Comparing films that contain gallium by band gap and ionisation energy

Each row of the table is one of 14 films that contain gallium, with its band gap and ionisation energy as obtained from HSE06@PBE calculations in GPAW. The crystal structures used here were relaxed beforehand with PBEsol.

| crystal | crystal structure | film | band gap (eV) | ionisation energy (eV) |
|---|---|---|---|---|
| GaF3(10-10) | R-3c | 4.3 Å | 6.6 | 11.8 |
| Ga2O3(100) | C2/m | 11.9 Å | 4.0 | 8.4 |
| GaInO3(100) | – | 13 Å, In at the surface | 3.4 | 7.9 |
| LiGaS2(10-10) | P-3m1 | 15.3 Å | 2.3 | 6.9 |
| GaInN2(010) | Cm | 6.7 Å | 1.8 | 6.2 |
| GaIn3N4(10-10) | – | 12 Å, Ga at the surface | 0.9 | 6.1 |
| GaP(110) | zinc blende | 3.8 Å | 2.6 | 6.0 |
| AlGa2P3(100) | Imm2 | 5.8 Å | 1.1 | 6.0 |
| AlGa2As2P(11-20) | P3m1 | 7.9 Å | 1.7 | 5.6 |
| GaAlAs2(010) | Cm | 10.1 Å | 1.4 | 5.5 |
| Ga2AsP(11-20) | R3m | 7.8 Å | 1.7 | 5.5 |
| Ga2InN3(110) | – | 10 Å, In at the surface | 1.2 | 5.5 |
| Ga5As2P3(110) | – | 10 Å, As at the surface | 1.4 | 5.4 |
| Ga2InAs2P(100) | I-4m2 | 8.1 Å | 1.5 | 5.3 |

Across most of the table, the crystals with a larger band gap are also the ones with a higher ionisation energy. This does not hold for Ga2AsP(11-20) and GaIn3N4(10-10). Although Ga2AsP(11-20) has the larger band gap of the two (1.7 eV against 0.9 eV), its ionisation energy is lower, at 5.5 eV against 6.1 eV. Ga2InAs2P(100) and AlGa2P3(100) also depart from the tendency: the band gap is larger for Ga2InAs2P(100) (1.5 eV) than for AlGa2P3(100) (1.1 eV), whereas the ionisation energy is lower for Ga2InAs2P(100) (5.3 eV) than for AlGa2P3(100) (6.0 eV). At 6.6 eV, the band gap of GaF3(10-10) is the largest in this set, while GaIn3N4(10-10) has the smallest band gap, 0.9 eV.